For 19 crystals of three elements, the table gives the Poisson's ratio and density that UPET yields at the PET-OMat-S level.

| crystal | structure | Poisson's ratio | density (g/cm³) |
|---|---|---|---|
| B5Sb3As2 | Imm2 | 0.17 | 5.7 |
| MoSiGe | I4mm | 0.18 | 7.5 |
| SiSnC2 | I-42d | 0.20 | 5.4 |
| Ti6BC3 | Amm2 | 0.21 | 5.1 |
| SiGe4Sn | Imm2 | 0.22 | 4.8 |
| TiNbGe4 | F222 | 0.23 | 7.3 |
| Co2PdPt | Cmmm | 0.26 | 13.0 |
| NbCo4W | P-6m2 | 0.30 | 11.5 |
| AlW4S8 | F-43m | 0.31 | 7.2 |
| LaPtSb | half-Heusler | 0.34 | 9.4 |
| Ti2Al3Co3 | P-4m2 | 0.34 | 5.5 |
| Ta8CoNi3 | P422 | 0.34 | 14.9 |
| Co3Ni3Pd4 | Cm | 0.35 | 10.1 |
| CrGaP | P-62m | 0.36 | 6.4 |
| ScAlAs2 | R3m | 0.38 | 3.5 |
| Ag3Au2Pt | C2 | 0.39 | 14.6 |
| AlAuTe2 | P3m1 | 0.40 | 6.3 |
| Nb2CoNi | Pmmm | 0.40 | 8.8 |
| CoNiSi | half-Heusler | 0.44 | 6.3 |

In this table, the density and the Poisson's ratio show no clear relation.